# Crystals of space group I4_1/amd compared by band gaps

This table brings together 12 crystals of space group I4_1/amd and their band gaps. The numbers come from PBE calculations run in FLEUR. All calculations start from crystal structures relaxed with r2SCAN. The mean atomic mass is fixed by the formula, so it is not a calculated result like the rest.

| crystal | band gap (eV) | mean atomic mass (u) |
|---|---|---|
| Sn | 0.00 | 118.7 |
| NaBiS2 | 0.87 | 74.0 |
| NaBiO2 | 0.96 | 66.0 |
| HfSnO4 | 2.58 | 60.2 |
| BaCu2O2 | 1.38 | 59.3 |
| Si2Sn | 0.00 | 58.3 |
| SrCu2O2 | 1.82 | 49.3 |
| HfTiO4 | 3.60 | 48.4 |
| HfSiO4 | 5.49 | 45.1 |
| TiNbN2 | 0.00 | 42.2 |
| Si | 0.00 | 28.1 |
| Al | 0.00 | 27.0 |

The mean band gap is 3.89 eV among the 3 crystals that contain hafnium, compared with 0.56 eV among the rest. For these crystals, the band gap and the mean atomic mass appear to vary independently of each other.